This entry gives the calculated maximum atomic spin moment, degree of spin polarisation near the Fermi level and formation energy for 9 crystals that contain gadolinium, obtained with PBE in the unnamed code.

\begin{tabular}{lrrrr}
\hline
crystal & structure & max. spin moment of an atom (μB) & degree of spin polarisation (\%) & formation energy (eV/atom) \\
\hline
GdCdHgPt & F-43m & 6.97 & 2 & -0.574 \\
GdScSi2 & Amm2 & 6.99 & 8 & -0.787 \\
GdYP2 & R-3m & 6.93 & 27 & -1.651 \\
KGdRu2S6 & P4/mmm & 6.89 & 3 & -0.644 \\
GdMgHgPt & F-43m & 6.97 & 6 & -0.682 \\
GdPdRuSi2 & I-4m2 & 6.98 & 5 & -0.899 \\
GdAgHgPt & F-43m & 6.96 & 1 & -0.496 \\
GdNi2Ge2 & I4/mmm & 6.99 & 16 & -0.689 \\
GdYAs2 & R-3m & 6.93 & 24 & -1.556 \\
\hline
\end{tabular}

In most pairs of crystals, the one with the higher formation energy has the lower degree of spin polarisation near the Fermi level. GdNi2Ge2 runs against this trend. Its formation energy is higher than that of GdPdRuSi2 (-0.689 eV/atom against -0.899 eV/atom), yet its degree of spin polarisation near the Fermi level is higher (16 % against 5 %).